Sheets that contain selenium compared by mean nearest-neighbour distance and minimum direct gap

For 14 sheets that contain selenium we calculated mean nearest-neighbour distance and minimum direct gap with rVV10, using VASP 6.6.1, and collected the results in the table.

| crystal | form | mean nearest-neighbour distance (Å) | minimum direct gap (eV) |
|---|---|---|---|
| SnSb2Te2Se2 | single layer | 2.9821 | 0.449 |
| SnBiSbSe4 | 2 layers | 2.9473 | 0.330 |
| GeBi2Te2Se2 | single layer | 2.9303 | 0.572 |
| SnAs2Te2Se2 | single layer | 2.8502 | 0.482 |
| HfSe2 | 2 layers | 2.7074 | 1.428 |
| GeSnSe2 | single layer | 2.6642 | 1.185 |
| WTeSe | single layer | 2.6506 | 1.304 |
| MoTeSe | single layer | 2.6452 | 1.214 |
| Sn2SeS3 | single layer | 2.6446 | 0.991 |
| SbSe2 | 2 layers | 2.5723 | 1.026 |
| GaInSe2 | 2 layers | 2.5712 | 1.335 |
| PtSe2 | single layer | 2.5629 | 1.423 |
| MoSeS | 3 layers | 2.4852 | 1.455 |
| AsSe2 | 2 layers | 2.4359 | 1.228 |

In most pairs, the crystal with the larger minimum direct gap has the smaller mean nearest-neighbour distance. HfSe2 and SbSe2 go against this. The minimum direct gap is 1.428 eV for HfSe2 and 1.026 eV for SbSe2, while the mean nearest-neighbour distance is 2.7074 Å for HfSe2 and 2.5723 Å for SbSe2, so HfSe2 has the larger mean nearest-neighbour distance despite its larger minimum direct gap. A mean minimum direct gap of 0.602 eV holds for the 3 crystals that contain antimony, compared with 1.147 eV for the others.